### Computed gap between filled and empty levels, maximum shift of a host atom and defect formation energy of point defects in crystals that contain hydrogen

This table collects calculated gap between filled and empty levels, maximum shift of a host atom and defect formation energy for 8 point defects in crystals that contain hydrogen. The method throughout is PBEsol, and the program is VASP 6.6.1.

```
crystal    crystal structure                                                                 defect  gap between filled and empty levels (eV)  max. shift of a host atom (Å)  defect formation energy (eV)
CsKH2F4                 I422  Cs vacancy, +1.6% biaxial strain in the (001) plane, cell of 31 atoms                                     0.000                          1.271                           6.3
CdGeH2O4                  Pm                                           Cd vacancy, cell of 31 atoms                                     0.000                          0.337                           4.5
SrHBr                 P4/nmm                                           Br vacancy, cell of 23 atoms                                     0.390                          0.064                           4.0
NaHO                    Pbcm                                            O vacancy, cell of 23 atoms                                     3.821                          1.105                           3.8
Ca3SnH2                 Cmcm                             Ca vacancy (4-fold site), cell of 23 atoms                                     0.000                          0.152                           3.5
CsPH2O4               P2_1/m                              H vacancy (1-fold site), cell of 31 atoms                                     0.343                          0.226                           3.2
RbH                rock salt                                      Cu interstitial, cell of 33 atoms                                     0.000                          0.875                           1.6
CaH2CClO3               C2/m                                      Li interstitial, cell of 33 atoms                                     0.167                          1.512                          -0.4
```

In this table the defect formation energy and the gap between filled and empty levels show no clear relation to each other.

The defects are treated as neutral, and the pure elements serve as the source and sink of the exchanged atoms.